For 6 crystals that contain tungsten we calculated the density and volume per atom with PET-OMat-S, using UPET, and the results are collected in the following table.

| crystal | structure | density (g/cm³) | volume per atom (Å³) |
|---|---|---|---|
| Sr2ZnWO6 | Fm-3m | 6.6 | 13.1 |
| HfW2SiO10 | Pmm2 | 6.8 | 12.9 |
| Al2W3MoN6 | Cm | 11.0 | 9.9 |
| TiTaWC3 | Imm2 | 11.7 | 10.6 |
| NbW4MoC6 | P-6m2 | 12.8 | 10.7 |
| W4Mo | C2/m | 17.2 | 16.1 |

W4Mo has the highest density here, 17.2 g/cm³, while Sr2ZnWO6 has the lowest density, 6.6 g/cm³. We see no clear link between the volume per atom and the density among these crystals. To obtain a density, we divide the mean atomic mass by the volume per atom. For a mass in u and a volume in Å³, the quotient times 1.6605 is the density in g/cm³.